# How sheets that contain tungsten differ in mean nearest-neighbour distance and ionisation energy

Collected below are 8 sheets that contain tungsten and their mean nearest-neighbour distance and ionisation energy, each value the result of an rVV10 calculation in the unnamed plane-wave code.

\begin{tabular}{lrrr}
\hline
crystal & form & mean nearest-neighbour distance (Å) & ionisation energy (eV) \\
\hline
HfW2O8 & 3 layers & 1.81 & 9.05 \\
WMoO6 & 2 layers & 1.79 & 8.85 \\
ZnWO4 & single layer & 1.87 & 7.73 \\
WMoTe2S2 & single layer & 2.54 & 5.17 \\
WSe2 & 5 layers & 2.57 & 5.00 \\
WMoTe4 & 2 layers & 2.76 & 4.89 \\
WTe2 & 3 layers & 2.77 & 4.77 \\
WTeSe & 2 layers & 2.65 & 4.28 \\
\hline
\end{tabular}

By and large, the larger the mean nearest-neighbour distance, the lower the ionisation energy. The tendency has exceptions, among them HfW2O8 and WMoO6. Although the mean nearest-neighbour distance of HfW2O8 is larger, at 1.81 Å against 1.79 Å, its ionisation energy is higher: 9.05 eV against 8.85 eV. Looking at mean nearest-neighbour distance alone, WTe2 leads with 2.77 Å, and WMoO6 trails with 1.79 Å.